Table of minimum direct gaps across crystals of two elements

The following table gives calculated minimum direct gaps for 9 crystals of two elements. The calculations used rSCAN and were carried out in Quantum ESPRESSO 7.5. Keep in mind that the geometries come from an earlier relaxation with PBE. The mean atomic mass is listed for reference only. It is taken from the formula and was not calculated.

| crystal | structure | mean atomic mass (u) | minimum direct gap (eV) |
|---|---|---|---|
| HfO2 | P4_2/nmc | 70.16 | 4.8 |
| NaBr | rock salt | 51.45 | 4.7 |
| K2S3 | Cmc2_1 | 34.88 | 1.6 |
| LiBr | rock salt | 43.42 | 5.6 |
| Cs2S3 | Cmc2_1 | 72.40 | 1.6 |
| Rb2S3 | Cmc2_1 | 53.42 | 1.6 |
| CuCl | wurtzite | 49.50 | 1.0 |
| Ta2O5 | I4/mmm | 63.13 | 1.7 |
| MgO | rock salt | 20.15 | 5.2 |

No clear trend links mean atomic mass to minimum direct gap in this set of crystals. The mean minimum direct gap is 1.6 eV among the 3 crystals that contain sulfur and 3.8 eV among those that do not.